Point defects in crystals that contain ruthenium: distance to the site's neighbours, density of states near the Fermi level and change in volume per atom

So what we're looking at is distance to the site's neighbours, density of states near the Fermi level and change in volume per atom for 11 point defects in crystals that contain ruthenium, all calculated with PBEsol in VASP 6.6.1.

| crystal | crystal structure | defect | mean distance to neighbours (Å) | DOS within 0.4 eV of the Fermi level (states/eV per atom) | change in volume (%) |
|---|---|---|---|---|---|
| LaRu2Si2 | I4/mmm | 25% Sb | 2.563 | 0.485 | 5.667 |
| TiRuO4 | Cmmm | 12.5% N | 1.949 | 0.323 | 2.550 |
| Ir3RuO8 | Cmmm | 12.5% F | 2.083 | 0.470 | 2.198 |
| AlRu | CsCl type | 3.7% Sc | 2.657 | 0.718 | 0.749 |
| RuSi | CsCl type | 3.12% Pd | 2.578 | 0.198 | 0.433 |
| RuWO5 | Amm2 | 20% N | 1.886 | 0.419 | 0.425 |
| RuSn2 | I4/mcm | Ir-doped, cell of 24 atoms | 2.804 | 0.622 | 0.198 |
| Al4CuRu | I422 | Ni-doped, cell of 24 atoms | 2.500 | 0.496 | 0.145 |
| Ru | hcp | 6.25% Cu, +1.6% biaxial strain in the (0001) plane | 2.685 | 0.935 | -0.349 |
| RuB2 | Pmmn | Mn-doped, cell of 24 atoms | 2.122 | 0.229 | -1.750 |
| PtRu2 | R32 | 25% Ni | 2.650 | 1.103 | -2.496 |

A crystal with a higher density of states near the Fermi level here usually also has a larger distance to the site's neighbours, though it isn't a strict rule. If you compare Ir3RuO8 with 12.5% F with RuSi with 3.12% Pd, it goes against the trend. Ir3RuO8 with 12.5% F has the higher density of states near the Fermi level (0.470 states/eV per atom against 0.198 states/eV per atom), and still its distance to the site's neighbours (2.083 Å) is smaller than that of RuSi with 3.12% Pd (2.578 Å). Likewise for PtRu2 with 25% Ni and Ir-doped RuSn2: PtRu2 with 25% Ni comes with the higher density of states near the Fermi level (1.103 states/eV per atom versus 0.622 states/eV per atom), and still the distance to the site's neighbours of PtRu2 with 25% Ni is smaller than that of Ir-doped RuSn2, 2.650 Å as opposed to 2.804 Å. Among these crystals, Ir-doped RuSn2 has the largest distance to the site's neighbours, 2.804 Å, while RuWO5 with 20% N has the smallest, 1.886 Å. Averaged over the 3 crystals that contain oxygen, the distance to the site's neighbours is 1.973 Å, while the others come to 2.570 Å.